Computed basal-plane Drude plasma energy and maximum zone-centre phonon frequency without LO shift for a set of crystals of space group P-6m2

The following table gathers calculated values of the basal-plane Drude plasma energy and maximum zone-centre phonon frequency without LO shift for 13 crystals of space group P-6m2. All of them come from r2SCAN calculations carried out in the unnamed plane-wave code.

```
crystal  basal-plane Drude plasma energy (eV)  max. phonon at Γ, no LO shift (cm⁻¹)
TiWN2                                     1.8                                   634
NbAlC2                                    2.1                                   598
Nb2WCN2                                   2.5                                   682
W2SiGe                                    3.2                                   431
HfTiN2                                    3.2                                   674
BaAlGa                                    3.3                                   260
W2SiC                                     3.5                                   612
NbRuN2                                    3.9                                   539
TiWC2                                     3.9                                   728
W2SiB                                     4.1                                   689
NbVC2                                     4.6                                   755
WMoN2                                     7.3                                   507
RhRu3                                     8.1                                   265
```

In this table, the maximum zone-centre phonon frequency without LO shift and the basal-plane Drude plasma energy show no clear relation to each other. With a maximum zone-centre phonon frequency without LO shift of 260 cm⁻¹ for BaAlGa and 265 cm⁻¹ for RhRu3, the two crystals are close in this respect, but their basal-plane Drude plasma energy values of 3.3 eV and 8.1 eV are clearly apart. The maximum zone-centre phonon frequency without LO shift is highest for NbVC2 (755 cm⁻¹) and lowest for BaAlGa (260 cm⁻¹).